Calculated bulk modulus, Young's modulus and volume per atom of crystals that contain oxygen

The following table summarises the bulk modulus, Young's modulus and volume per atom of 15 crystals that contain oxygen, each calculated with BEEF-vdW as implemented in VASP.

| crystal | structure | bulk modulus (GPa) | Young's modulus (GPa) | volume per atom (Å³) |
|---|---|---|---|---|
| TiO2 | Fd-3m | 88 | 47.20 | 24.9 |
| Ca3GeO | Pm-3m | 54 | 110.99 | 21.6 |
| Ca6SiGeO2 | Fm-3m | 56 | 113.63 | 21.4 |
| Ca6SiGeO2 | P4/mmm | 56 | 113.87 | 21.4 |
| Ca3SiO | Pm-3m | 58 | 116.18 | 21.2 |
| BiO2 | I4_1/amd | 96 | 47.98 | 18.4 |
| BaBiAsO6 | P312 | 80 | 94.49 | 16.2 |
| BiO2 | C2/c | 49 | 74.81 | 15.2 |
| SiO2 | I-42d | 29 | 68.87 | 15.1 |
| ScAuO2 | R-3m | 129 | 115.29 | 14.4 |
| CaBiAsO6 | P312 | 91 | 117.76 | 13.8 |
| NbAlPb2O6 | Fm-3m | 167 | 222.09 | 12.5 |
| Sr2SiO4 | I4/mmm | 121 | 189.47 | 12.5 |
| TiZn2GeO6 | R3 | 171 | 215.30 | 10.4 |
| RuSiO4 | Cmmm | 249 | 326.34 | 9.4 |

Looking down the table, one sees that the bulk modulus mostly runs opposite to the volume per atom: crystals with a larger volume per atom usually have a lower bulk modulus. The trend does not hold for TiO2 and SiO2. Although TiO2 has the larger volume per atom of the two (24.9 Å³ against 15.1 Å³), its bulk modulus is higher than that of SiO2 (88 GPa against 29 GPa). The bulk modulus is highest for RuSiO4 (249 GPa) and lowest for SiO2 (29 GPa). Averaged over the 5 crystals that contain calcium, the bulk modulus is 63 GPa. For the others, the mean is 118 GPa.